Calculated longitudinal speed of sound and density of crystals that contain iridium

Below are 8 crystals that contain iridium. Their longitudinal speed of sound and density come from LDA calculations run in Quantum ESPRESSO. The mean atomic mass is read off the formula, so it does not depend on the calculations.

| crystal | structure | longitudinal speed of sound (km/s) | mean atomic mass (u) | density (g/cm³) |
|---|---|---|---|---|
| TiMnIrGe | F-43m | 5.83 | 91.9 | 11.93 |
| PtIrSi | half-Heusler | 5.09 | 138.5 | 15.83 |
| HfMnIrGe | F-43m | 4.84 | 124.6 | 14.67 |
| ZrMnIrGe | F-43m | 5.29 | 102.8 | 11.98 |
| AlIr | CsCl type | 5.34 | 109.6 | 13.88 |
| NbIr3 | Cu3Au type | 5.89 | 167.4 | 19.34 |
| RhIr | P4/mmm | 6.01 | 147.6 | 18.08 |
| Nb6IrSn | Pm-3 | 5.57 | 108.5 | 10.58 |

Sorted by longitudinal speed of sound, the crystals show no clear pattern in their mean atomic masses.